What follows is a table of ionisation energy and minimum direct gap for 7 films that contain nitrogen, computed with revPBE+D3(BJ) in CP2K 2026.2. For the crystal structures, a relaxation with another method, PBEsol, was done first.

```
crystal           crystal structure    film  ionisation energy (eV)  minimum direct gap (eV)
Ga2InN3(100)                 Cmc2_1   9.9 Å                    5.99                     1.37
GaN(10-10)                 wurtzite  11.0 Å                    5.57                     1.70
GaIn3AsN3(11-20)               P3m1   3.6 Å                    5.29                     1.52
ZnGeN2(100)                  Pna2_1  10.9 Å                    5.37                     1.11
AlIn2BN4(100)                   I-4  11.4 Å                    4.89                     0.50
ZnSiN2(11-20)                  P3m1   4.6 Å                    5.44                     1.19
Li2SnN2(11-20)                P-3m1   6.5 Å                    4.19                     0.86
```

As a rough guide, the crystals whose minimum direct gap is larger are mostly also the ones whose ionisation energy is higher. An example that does not fit is GaIn3AsN3(11-20), whose minimum direct gap of 1.52 eV is larger than the 1.19 eV of ZnSiN2(11-20), while its ionisation energy, at 5.29 eV, is lower than the 5.44 eV of ZnSiN2(11-20).

Averaged over the 3 crystals that contain gallium, the minimum direct gap is 1.53 eV. For the remaining crystals the mean is 0.92 eV. The minimum direct gap is largest for GaN(10-10) (1.70 eV) and smallest for AlIn2BN4(100) (0.50 eV).